Calculations with LDA (VWN) in FLEUR gave maximum atomic spin moment and density of states near the Fermi level for 6 films that contain copper. The results are listed below. These calculations start from structures relaxed with another method, PBEsol.

| crystal | crystal structure | film | max. spin moment of an atom (μB) | DOS within 0.2 eV of the Fermi level (states/eV per atom) |
|---|---|---|---|---|
| CoCu(10-10) | P-3m1 | 8.6 Å | 1.68 | 0.720 |
| NiCu(11-20) | R-3m | 7.4 Å | 0.47 | 1.057 |
| FeCu(110) | P4/mmm | 3.5 Å | 2.63 | 1.077 |
| AlInCo4Cu2(001) | – | 8 Å, In at the surface | 1.40 | 1.093 |
| AlCo2Cu(001) | – | 8 Å, Al at the surface | 1.29 | 1.137 |
| Co3CuPd(001) | – | 8 Å, Cu at the surface | 1.81 | 1.185 |

Sorting by density of states near the Fermi level gives no clear order in the maximum atomic spin moment. FeCu(110) and AlInCo4Cu2(001) have nearly the same density of states near the Fermi level, 1.077 states/eV per atom and 1.093 states/eV per atom. Their maximum atomic spin moment differs clearly: 2.63 μB against 1.40 μB. The maximum atomic spin moment is largest for FeCu(110) (2.63 μB) and smallest for NiCu(11-20) (0.47 μB).